### Mean nearest-neighbour distance and effective electron mass of sheets that contain selenium

The table below has 7 sheets that contain selenium in it. The columns are mean nearest-neighbour distance and effective electron mass. None of it is measured. It all comes from rev-vdW-DF2 runs in Quantum ESPRESSO.

```
crystal       form  mean nearest-neighbour distance (Å)  electron mass (mₑ)
Sb2Te2Se  2 layers                                 2.98                 0.1
Bi2Se3    2 layers                                 2.91                 0.1
In2TeSe   2 layers                                 2.77                 0.1
GeSnSe2   3 layers                                 2.64                 0.5
ZrSeS     2 layers                                 2.61                 0.5
MoSe2     2 layers                                 2.54                 0.6
Ge2SeS    3 layers                                 2.48                 1.8
```

The mean nearest-neighbour distance runs from 2.48 Å for Ge2SeS up to 2.98 Å for Sb2Te2Se. The effective electron mass and the mean nearest-neighbour distance mostly pull in opposite directions. The crystals with the larger effective electron mass tend to have the smaller mean nearest-neighbour distance.